# Calculated mean nearest-neighbour distance, density of states near the Fermi level and work function for a set of films with (10-10) faces

We report mean nearest-neighbour distance, density of states near the Fermi level and work function of 9 films with (10-10) faces, all computed with r2SCAN using the unnamed code.

| crystal | crystal structure | film | mean nearest-neighbour distance (Å) | DOS within 0.2 eV of the Fermi level (states/eV per atom) | work function (eV) |
|---|---|---|---|---|---|
| Lu4Zn2CuIr(10-10) | R-3m | 6.9 Å | 2.8064 | 0.6 | 3.392 |
| ThInNi(10-10) | P-62m | 6.3 Å | 2.7549 | 1.1 | 2.990 |
| Ti4Al(10-10) | – | 13 Å, Al at the surface | 2.6848 | 0.9 | 4.726 |
| Ru(10-10) | – | 12 Å, Ru at the surface | 2.6172 | 1.1 | 4.810 |
| ZrS(10-10) | – | 12 Å, S at the surface | 2.5704 | 0.5 | 3.728 |
| CoS(10-10) | NiAs type | 8.6 Å | 2.2377 | 0.8 | 5.295 |
| NbC(10-10) | NiAs type | 5.4 Å | 2.1449 | 0.4 | 3.817 |
| TaMo3N4(10-10) | P-3m1 | 12.3 Å | 2.1357 | 0.4 | 4.656 |
| LiC6(10-10) | P6/mmm | 11.2 Å | 1.5083 | 0.3 | 5.615 |

Where the density of states near the Fermi level is higher, the mean nearest-neighbour distance is usually larger too. Compared with Lu4Zn2CuIr(10-10), Ru(10-10) has a higher density of states near the Fermi level, 1.1 states/eV per atom against 0.6 states/eV per atom, but a smaller mean nearest-neighbour distance, 2.6172 Å against 2.8064 Å.